### Calculated maximum zone-centre phonon frequency without LO shift, minimum optical phonon frequency, elastic constant C44 and band gap for crystals of space group R3m

Below are 19 crystals of space group R3m, each with its maximum zone-centre phonon frequency without LO shift, minimum optical phonon frequency, elastic constant C44 and band gap as calculated with PBE in the unnamed code.

```json
[
  {"crystal": "MgSnN2", "max. phonon at Γ, no LO shift (cm⁻¹)": 647, "min. optical phonon at Γ (cm⁻¹)": 122.97, "C44 (GPa)": 44.6, "band gap (eV)": 0.000},
  {"crystal": "HfAlWC", "max. phonon at Γ, no LO shift (cm⁻¹)": 663, "min. optical phonon at Γ (cm⁻¹)": 122.22, "C44 (GPa)": 41.7, "band gap (eV)": 0.000},
  {"crystal": "SrCaNCl", "max. phonon at Γ, no LO shift (cm⁻¹)": 397, "min. optical phonon at Γ (cm⁻¹)": 105.30, "C44 (GPa)": 26.8, "band gap (eV)": 2.148},
  {"crystal": "Sc3AlInN5", "max. phonon at Γ, no LO shift (cm⁻¹)": 665, "min. optical phonon at Γ (cm⁻¹)": 96.66, "C44 (GPa)": 103.7, "band gap (eV)": 0.927},
  {"crystal": "TiZnTeC", "max. phonon at Γ, no LO shift (cm⁻¹)": 755, "min. optical phonon at Γ (cm⁻¹)": 69.41, "C44 (GPa)": 6.9, "band gap (eV)": 0.000},
  {"crystal": "ScZnTlO4", "max. phonon at Γ, no LO shift (cm⁻¹)": 549, "min. optical phonon at Γ (cm⁻¹)": 67.13, "C44 (GPa)": 42.1, "band gap (eV)": 0.924},
  {"crystal": "MgBe3Te2S2", "max. phonon at Γ, no LO shift (cm⁻¹)": 578, "min. optical phonon at Γ (cm⁻¹)": 56.49, "C44 (GPa)": 29.0, "band gap (eV)": 1.755},
  {"crystal": "Ga2In3N5", "max. phonon at Γ, no LO shift (cm⁻¹)": 658, "min. optical phonon at Γ (cm⁻¹)": 55.46, "C44 (GPa)": 53.7, "band gap (eV)": 0.000},
  {"crystal": "Al4GaAs4P", "max. phonon at Γ, no LO shift (cm⁻¹)": 424, "min. optical phonon at Γ (cm⁻¹)": 49.58, "C44 (GPa)": 36.7, "band gap (eV)": 1.257},
  {"crystal": "AlGaIn5N7", "max. phonon at Γ, no LO shift (cm⁻¹)": 733, "min. optical phonon at Γ (cm⁻¹)": 42.80, "C44 (GPa)": 50.4, "band gap (eV)": 0.000},
  {"crystal": "InAlSb2", "max. phonon at Γ, no LO shift (cm⁻¹)": 297, "min. optical phonon at Γ (cm⁻¹)": 39.95, "C44 (GPa)": 21.0, "band gap (eV)": 0.187},
  {"crystal": "GaIn4P5", "max. phonon at Γ, no LO shift (cm⁻¹)": 345, "min. optical phonon at Γ (cm⁻¹)": 39.78, "C44 (GPa)": 29.6, "band gap (eV)": 0.372},
  {"crystal": "AlInBiAs", "max. phonon at Γ, no LO shift (cm⁻¹)": 326, "min. optical phonon at Γ (cm⁻¹)": 37.89, "C44 (GPa)": 20.1, "band gap (eV)": 0.000},
  {"crystal": "Be3HgTe2S2", "max. phonon at Γ, no LO shift (cm⁻¹)": 587, "min. optical phonon at Γ (cm⁻¹)": 32.31, "C44 (GPa)": 28.9, "band gap (eV)": 0.843},
  {"crystal": "K4ZnSbAs", "max. phonon at Γ, no LO shift (cm⁻¹)": 295, "min. optical phonon at Γ (cm⁻¹)": 29.81, "C44 (GPa)": 3.2, "band gap (eV)": 0.766},
  {"crystal": "Bi5Sb3", "max. phonon at Γ, no LO shift (cm⁻¹)": 126, "min. optical phonon at Γ (cm⁻¹)": 27.31, "C44 (GPa)": 14.1, "band gap (eV)": 0.000},
  {"crystal": "TaAu3Se3S", "max. phonon at Γ, no LO shift (cm⁻¹)": 356, "min. optical phonon at Γ (cm⁻¹)": 26.90, "C44 (GPa)": 19.2, "band gap (eV)": 0.360},
  {"crystal": "Zn3Cd2Te3Se2", "max. phonon at Γ, no LO shift (cm⁻¹)": 190, "min. optical phonon at Γ (cm⁻¹)": 25.49, "C44 (GPa)": 16.2, "band gap (eV)": 0.192},
  {"crystal": "K4ZnBiAs", "max. phonon at Γ, no LO shift (cm⁻¹)": 286, "min. optical phonon at Γ (cm⁻¹)": 25.26, "C44 (GPa)": 2.9, "band gap (eV)": 0.499}
]
```

Crystals with a higher maximum zone-centre phonon frequency without LO shift mostly have a higher elastic constant C44 too. TiZnTeC and Al4GaAs4P go against this. TiZnTeC has the higher maximum zone-centre phonon frequency without LO shift, 755 cm⁻¹ to 424 cm⁻¹, while its elastic constant C44 of 6.9 GPa is lower than the 36.7 GPa of Al4GaAs4P. The maximum zone-centre phonon frequency without LO shift of Sc3AlInN5 is 665 cm⁻¹, that of Ga2In3N5 658 cm⁻¹, close to each other. Yet the elastic constant C44 is 103.7 GPa for Sc3AlInN5 and 53.7 GPa for Ga2In3N5.